Here are 7 point defects in crystals that contain oxygen, each with its gap between filled and empty levels and maximum atomic spin moment. None of these numbers is measured. They come from HSE06 calculations that I ran in the unnamed plane-wave code. I used crystal structures that had already been relaxed with r2SCAN+rVV10.

```
crystal	crystal structure	defect	gap between filled and empty levels (eV)	max. spin moment of an atom (μB)
MgO	rock salt	Mg vacancy, cell of 53 atoms	0.00	0.24
HgO	P3_221	Ni-doped, cell of 24 atoms	1.76	1.70
SrBi2O4	C2/m	Cd-doped, cell of 28 atoms	1.71	0.66
PdN2O6	P2_1/c	Ge-doped, cell of 36 atoms	1.67	0.46
MoO3	Pnma	12.5% Fe	2.11	1.98
NiIClO8	R3	N-doped, cell of 33 atoms	2.48	1.73
CuSiO3	Pmma	Ag-doped, cell of 40 atoms	2.68	0.78
```

I see a general tendency for the maximum atomic spin moment to be larger when the gap between filled and empty levels is larger. It is a tendency, not a law. Ag-doped CuSiO3 and MoO3 with 12.5% Fe break the pattern. With 2.68 eV, Ag-doped CuSiO3 has the larger gap between filled and empty levels (against 2.11 eV for MoO3 with 12.5% Fe), while its maximum atomic spin moment of 0.78 μB is smaller than the 1.98 μB of MoO3 with 12.5% Fe. Of all the crystals in the table, Ag-doped CuSiO3 has the largest gap between filled and empty levels, 2.68 eV. The smallest gap between filled and empty levels, 0.00 eV, belongs to the Mg vacancy in MgO.